### On the minimum direct gaps of crystals that contain zirconium

The following table gathers calculated minimum direct gaps for 10 crystals that contain zirconium. The calculations were performed in GPAW 26.7.0 at the HSE06@PBE level. All structures had been relaxed beforehand at the r2SCAN level. It should be borne in mind that the mean atomic mass follows from the formula rather than from the calculations.

```
crystal       structure  minimum direct gap (eV)  mean atomic mass (u)
ZrHf3O8           I-42m                    6.471                    63
SrCaZrSnO6        F-43m                    5.644                    43
BaSrZrHfO6        F-43m                    5.270                    59
ZrSi2GeO8          C2/m                    5.151                    29
BaZr2PbO6            Cm                    5.128                    62
Sr3ZrSn2O9         Cmmm                    4.711                    49
Sr2ZrSnO6        P4/mbm                    4.666                    48
Mg2ZrHfO6        P4/mmm                    2.622                    41
Ca2ZrSnS6        P2_1/c                    1.585                    48
ZrC         zinc blende                    1.151                    52
```

The minimum direct gap is largest for ZrHf3O8, with 6.471 eV, and smallest for ZrC, with 1.151 eV. As far as these crystals are concerned, the minimum direct gap and the mean atomic mass seem to vary independently. Consider ZrSi2GeO8 and BaZr2PbO6. Their minimum direct gaps are nearly equal, 5.151 eV against 5.128 eV, whereas their mean atomic masses, 29 u against 62 u, are not.